## Calculated formation energy, minimum optical phonon frequency and maximum zone-centre phonon frequency without LO shift of crystals of space group P6_3mc

We calculated the formation energy, minimum optical phonon frequency and maximum zone-centre phonon frequency without LO shift of 11 crystals of space group P6_3mc with PBE+D3(BJ). The calculations were run in VASP 6.6.1. The results are in the table.

\begin{tabular}{lrrr}
\hline
crystal & formation energy (eV/atom) & min. optical phonon at Γ (cm⁻¹) & max. phonon at Γ, no LO shift (cm⁻¹) \\
\hline
NbSeO & -1.4730 & -505.08 & 461.7 \\
SnTeSe & -0.1007 & -52.54 & 164.8 \\
CdI2 & -0.8619 & 15.93 & 147.9 \\
ZrTeSe & -0.9878 & 18.52 & 243.9 \\
HfS2 & -1.6920 & 19.96 & 333.2 \\
GaInS2 & -0.6218 & 21.23 & 323.5 \\
ReSeS & -0.2498 & 24.85 & 363.9 \\
GeSeS & -0.2268 & 26.41 & 354.1 \\
WTeSe & -0.2885 & 27.75 & 279.6 \\
YTeCl & -1.7601 & 35.44 & 226.9 \\
MoPBr & -0.3106 & 40.99 & 406.4 \\
\hline
\end{tabular}

There is no clear trend between formation energy and minimum optical phonon frequency in this set of crystals. SnTeSe has the highest formation energy in the table, at -0.1007 eV/atom. YTeCl has the lowest formation energy, at -1.7601 eV/atom.

A negative value in this table marks an imaginary phonon frequency. If one appears, the structure is not stable in this form.